Each row of the table is one of 8 films with (10-11) faces, and the columns give the work function and density of states near the Fermi level. These values were obtained by calculation with PBEsol in Quantum ESPRESSO.

| crystal | crystal structure | film | work function (eV) | DOS within 0.2 eV of the Fermi level (states/eV per atom) |
|---|---|---|---|---|
| Fe3Ni2(10-11) | R-3m | 9.9 Å | 4.63 | 1.2 |
| FeNi(10-11) | R-3m | 8.5 Å | 4.74 | 1.0 |
| Y(10-11) | hcp | 8.2 Å | 3.21 | 2.2 |
| Ni(10-11) | hcp | 9.4 Å | 5.07 | 2.0 |
| Zr(10-11) | hcp | 12.1 Å | 3.94 | 1.4 |
| Li3In2(10-11) | R-3m | 7.8 Å | 3.24 | 0.4 |
| Al(10-11) | hcp | 10.9 Å | 4.15 | 0.5 |
| Li7Al6Cd2(10-11) | – | 11 Å, Cd at the surface | 4.14 | 0.2 |

Knowing the density of states near the Fermi level of a crystal in this table tells you little about its work function. For density of states near the Fermi level, the table runs from 0.2 states/eV per atom for Li7Al6Cd2(10-11) up to 2.2 states/eV per atom for Y(10-11).